For this comparison I took 9 films with (101) faces and calculated their density of states near the Fermi level and work function with PBEsol, using GPAW.

```
crystal        crystal structure                     film  DOS within 0.2 eV of the Fermi level (states/eV per atom)  work function (eV)
CoMo2(101)                I4/mcm                    5.5 Å                                                      1.381                4.62
CuIr2(101)                I4/mcm                    5.3 Å                                                      1.220                5.18
FeNi(101)                      –  10 Å, Fe at the surface                                                      0.885                5.08
CoSn2(101)                     –   8 Å, Sn at the surface                                                      0.693                4.38
SrCo2Ge2(101)             I4/mmm                   11.2 Å                                                      0.639                4.25
RhPb2(101)                I4/mcm                    6.6 Å                                                      0.565                4.08
TlCu2Se2(101)             I4/mmm                   11.0 Å                                                      0.438                5.22
AgO(101)                P4_2/mmc                    5.6 Å                                                      0.434                5.67
W2Ge3As(101)                   –  12 Å, As at the surface                                                      0.319                4.78
```

The density of states near the Fermi level tells me little about the work function here. The two do not seem to be related in any clear way. Of all the crystals in the table, AgO(101) has the largest work function, 5.67 eV. The smallest work function, 4.08 eV, belongs to RhPb2(101). Splitting the table in two, I get a mean work function of 4.42 eV for the 3 crystals that contain cobalt and of 5.00 eV for the rest.